**Table of degree of spin polarisation near the Fermi level and maximum atomic spin moment for crystals that contain manganese**

The following table contains the degree of spin polarisation near the Fermi level and maximum atomic spin moment of 9 crystals that contain manganese. None of the values are measured. They were obtained from calculations with BLYP in VASP 6.6.1. The crystal structures were relaxed beforehand with a different method, PBEsol. The mean atomic mass is derived from the composition given by the formula, not from any calculation.

| crystal | structure | degree of spin polarisation (%) | mean atomic mass (u) | max. spin moment of an atom (μB) |
|---|---|---|---|---|
| Mn2PdPt | Pmmm | 45 | 102.8 | 3.8 |
| MnFeNi3Pd3 | Pmmm | 42 | 75.8 | 3.6 |
| CaMnSn | P4/nmm | 20 | 71.2 | 3.3 |
| MnFeNi5Pd | Pmm2 | 37 | 63.8 | 3.3 |
| MnFeNi5Pt | Pmm2 | 26 | 74.9 | 3.3 |
| MnFeNi5Ir | Pmm2 | 2 | 74.6 | 3.0 |
| MnFeNi5Ru | Pmm2 | 4 | 63.2 | 2.8 |
| MnFeCo5Pt | Pmmm | 7 | 75.1 | 2.5 |
| LaMn2Si2 | I4/mmm | 3 | 61.0 | 1.8 |

Crystals with a larger maximum atomic spin moment tend to have a higher degree of spin polarisation near the Fermi level as well, although the relation is not strict. The comparison of MnFeNi5Ir with MnFeCo5Pt runs against this pattern. Although MnFeNi5Ir has a larger maximum atomic spin moment (3.0 μB versus 2.5 μB), its degree of spin polarisation near the Fermi level of 2 % is lower than that of MnFeCo5Pt (7 %).

Averaged over the 3 crystals that contain palladium, the degree of spin polarisation near the Fermi level is 41 %. For the remaining crystals the mean is 10 %. The degree of spin polarisation near the Fermi level ranges from 2 % for MnFeNi5Ir to 45 % for Mn2PdPt.